Crystals of space group P-1 that contain oxygen and their calculated band gaps

For 8 crystals of space group P-1 that contain oxygen, the band gaps given in the table were obtained from PBE calculations performed with VASP. The mean atomic mass given in the table follows from the composition alone and does not depend on the calculations. It should be kept in mind that calculations of this kind leave open whether every one of these crystals can be made, as some exist only on paper.

```
crystal,band gap (eV),mean atomic mass (u)
HfWO4,0.00,71
Na4SiO4,3.19,20
LiNbH3O,0.00,20
NaNbH3O,0.00,22
Ba2NaCu2AgO4,1.51,60
SiGeS4O12,3.66,23
ZrGe2SnO8,2.25,40
NaTaH3O,0.00,37
```

The mean atomic mass does not follow the band gap in any evident way across this set. For the 3 crystals that contain hydrogen, the mean band gap amounts to 0.00 eV, whereas the other crystals have a mean of 2.12 eV.